Formation energy, mean nearest-neighbour distance, Debye temperature and elastic constant C11 of crystals of space group P-6m2

I ran PBEsol calculations in VASP for 8 crystals of space group P-6m2, and the table collects the resulting formation energy, mean nearest-neighbour distance, Debye temperature and elastic constant C11.

| crystal | formation energy (eV/atom) | mean nearest-neighbour distance (Å) | elastic Debye temperature (K) | C11 (GPa) |
|---|---|---|---|---|
| RbPb2AsBr2 | -0.85 | 3.16 | 152.50 | 41 |
| MgCdSe2 | -0.82 | 2.63 | 202.89 | 77 |
| BaAuAs | -0.94 | 2.88 | 216.17 | 128 |
| Al3Pt | -0.39 | 2.65 | 272.58 | 138 |
| Pt3Ru3W2 | -0.19 | 2.70 | 404.24 | 527 |
| MgTiIn2N4 | -0.50 | 2.07 | 424.62 | 239 |
| CuRu3 | 0.12 | 2.60 | 478.24 | 518 |
| Nb2VCN2 | -0.95 | 2.15 | 776.06 | 554 |

The Debye temperature and the elastic constant C11 broadly move together here. A higher Debye temperature usually means a higher elastic constant C11, though not in every case. An example that does not fit is MgTiIn2N4 against Pt3Ru3W2: 424.62 K against 404.24 K in Debye temperature, but 239 GPa against 527 GPa in elastic constant C11, so the elastic constant C11 of MgTiIn2N4 is lower.